## Effective electron mass and band gap of crystals of space group R-3m

For 8 crystals of space group R-3m, the effective electron mass and band gap were calculated with PBE using FLEUR, and the results are collected in the table below. Structural relaxation was carried out separately, with PBEsol, before the present calculations were run.

```
crystal     electron mass (mₑ)  band gap (eV)
MgZnSe2                    0.2            0.4
Y2Al3In3N8                 0.4            1.5
BaSnS2                     0.3            1.3
ZnSiN2                     0.4            2.3
AgBiS2                     0.3            0.4
MgPbS2                     0.3            0.8
LaCuO2                     0.7            2.5
GaInN2                     0.3            0.6
```

On balance, a larger effective electron mass goes with a larger band gap in this set.